We calculated the band gap and lattice parameter a of 13 crystals of space group Imma that contain nitrogen with PBE, using VASP. The results are listed below. Expect band gaps from PBE to be smaller than measured band gaps in most cases.

| crystal | band gap (eV) | a (Å) |
|---|---|---|
| Zr3NbN4 | 0.00 | 4.55 |
| Hf2SnN4 | 1.46 | 6.38 |
| Zr2HfTiN4 | 0.00 | 6.38 |
| TiNbN2 | 0.00 | 6.15 |
| Sc3GaN4 | 0.36 | 4.49 |
| Ge2SiN4 | 2.32 | 5.74 |
| Sc2AlInN4 | 0.76 | 6.37 |
| ZrNbN2 | 0.00 | 6.40 |
| Zr3TiN2 | 0.00 | 6.49 |
| Nb2CN | 0.00 | 4.43 |
| Zr2SnN4 | 1.25 | 6.41 |
| Ge2SnN4 | 0.48 | 6.07 |
| Si2GeN4 | 1.85 | 5.62 |

The 3 crystals that contain germanium have a mean band gap of 1.55 eV, the others a mean of 0.38 eV. Sorting the rows by band gap leaves the lattice parameter a without any recognisable pattern.